**Comparing minimum direct gaps across crystals that contain sulfur**

The minimum direct gaps shown below were not measured but calculated, with HSEsol in the unnamed plane-wave code, for 11 crystals that contain sulfur. It is important to know that the atomic positions and cell shapes came from an earlier relaxation with PBEsol. The values of mean atomic mass are not outcomes of the calculations but follow from the formula of each crystal.

<table>
<tr><th>crystal</th><th>structure</th><th>minimum direct gap (eV)</th><th>mean atomic mass (u)</th></tr>
<tr><td>CaPb3Se2S2</td><td>P4/mmm</td><td>0.441</td><td>110.5</td></tr>
<tr><td>Cd3HgTeS3</td><td>Cm</td><td>0.864</td><td>95.2</td></tr>
<tr><td>MgCdSeS</td><td>Pmm2</td><td>2.543</td><td>61.9</td></tr>
<tr><td>Pb5TeSeS3</td><td>R3m</td><td>0.665</td><td>133.9</td></tr>
<tr><td>Li2H6SeSO10</td><td>P1</td><td>6.062</td><td>14.5</td></tr>
<tr><td>Mg3HgTeS3</td><td>Cm</td><td>1.772</td><td>62.2</td></tr>
<tr><td>TaCu3S4</td><td>P-43m</td><td>3.413</td><td>62.5</td></tr>
<tr><td>Mg2Zn3S5</td><td>R3m</td><td>3.477</td><td>40.5</td></tr>
<tr><td>HgSO4</td><td>Pmn2_1</td><td>3.671</td><td>49.4</td></tr>
<tr><td>Cd4Hg2SeS5</td><td>P3m1</td><td>1.072</td><td>90.8</td></tr>
<tr><td>Cd3SeS2</td><td>Imm2</td><td>1.735</td><td>80.1</td></tr>
</table>

The mean atomic mass and the minimum direct gap generally move in opposite directions here: where the mean atomic mass is higher, the minimum direct gap is usually smaller. An exception can be found in Pb5TeSeS3 and CaPb3Se2S2. With 133.9 u, Pb5TeSeS3 has a higher mean atomic mass than CaPb3Se2S2 with 110.5 u, yet its minimum direct gap (0.665 eV) is larger than the minimum direct gap of CaPb3Se2S2 (0.441 eV).